## Calculated formation energy, density and Young's modulus: crystals of three elements

Here you find 7 crystals of three elements. For each of them, the formation energy, density and Young's modulus were calculated with PET-OMat-S in UPET 0.3.1, and the table shows the results.

| crystal | formation energy (eV/atom) | density (g/cm³) | Young's modulus (GPa) |
|---|---|---|---|
| Zn2TeSe (I-42d) | -0.5814 | 5.3 | 60.79 |
| In3B2As5 (R3m) | 0.1948 | 5.4 | 68.09 |
| Cr2AsP (Pmn2_1) | -0.3434 | 6.5 | 223.42 |
| Al2Cu3Ag3 (R-3m) | -0.0565 | 8.0 | 73.16 |
| ThGa2Ru2 (I4/mmm) | -0.4799 | 10.2 | 81.33 |
| RhRu3N (Pm-3m) | 0.2494 | 11.0 | 371.63 |
| Ta3NbMo4 (P4/mmm) | -0.1581 | 12.5 | 160.62 |

- If you compare the Young's modulus and the density column, you will see that a higher Young's modulus mostly goes with a higher density.
- Cr2AsP and ThGa2Ru2 go against this tendency. The Young's modulus is 223.42 GPa for Cr2AsP and 81.33 GPa for ThGa2Ru2, so it is higher for Cr2AsP, but the density of Cr2AsP is lower: 6.5 g/cm³ compared with 10.2 g/cm³.
- With 371.63 GPa, the Young's modulus of RhRu3N is the highest in this table. The Young's modulus of Zn2TeSe, 60.79 GPa, is the lowest.